Listed are 12 crystals that contain lanthanum and their volume per atom, density and minimum direct gap. The calculations used vdW-DF-C09 and were carried out in SIESTA. Unlike the other columns, the mean atomic mass needs no calculation. The formula fixes it.

<table>
<tr><th>crystal</th><th>mean atomic mass (u)</th><th>volume per atom (Å³)</th><th>density (g/cm³)</th><th>minimum direct gap (eV)</th></tr>
<tr><td>Ba2LaSbO6 (R-3)</td><td>63</td><td>16.15</td><td>6.49</td><td>3.54</td></tr>
<tr><td>LaBiO3 (R3c)</td><td>79</td><td>16.82</td><td>7.82</td><td>3.16</td></tr>
<tr><td>KLaTi2O6 (Amm2)</td><td>37</td><td>11.85</td><td>5.18</td><td>2.08</td></tr>
<tr><td>LaYO3 (P2_1/m)</td><td>55</td><td>14.68</td><td>6.24</td><td>4.06</td></tr>
<tr><td>LaTaO4 (P2/c)</td><td>64</td><td>13.63</td><td>7.79</td><td>4.10</td></tr>
<tr><td>Ba2LaNbO6 (C2/m)</td><td>60</td><td>15.99</td><td>6.26</td><td>3.16</td></tr>
<tr><td>LaCuSeO (P4/nmm)</td><td>74</td><td>17.74</td><td>6.96</td><td>1.78</td></tr>
<tr><td>CsLaSe2 (R-3m)</td><td>107</td><td>34.94</td><td>5.11</td><td>2.35</td></tr>
<tr><td>LaScB2O6 (R-3)</td><td>30</td><td>11.66</td><td>4.29</td><td>4.79</td></tr>
<tr><td>La2O3 (P-3m1)</td><td>65</td><td>16.02</td><td>6.75</td><td>3.90</td></tr>
<tr><td>LaScO3 (P-6m2)</td><td>46</td><td>18.46</td><td>4.17</td><td>1.70</td></tr>
<tr><td>LaYO3 (P3m1)</td><td>55</td><td>14.70</td><td>6.23</td><td>4.34</td></tr>
</table>

Crystals with a larger minimum direct gap tend to have a smaller volume per atom. La2O3 and KLaTi2O6 go against this. Although La2O3 has the larger minimum direct gap of the two (3.90 eV and 2.08 eV), its volume per atom of 16.02 Å³ is larger than the 11.85 Å³ of KLaTi2O6. The volume per atom ranges from 11.66 Å³ for LaScB2O6 to 34.94 Å³ for CsLaSe2.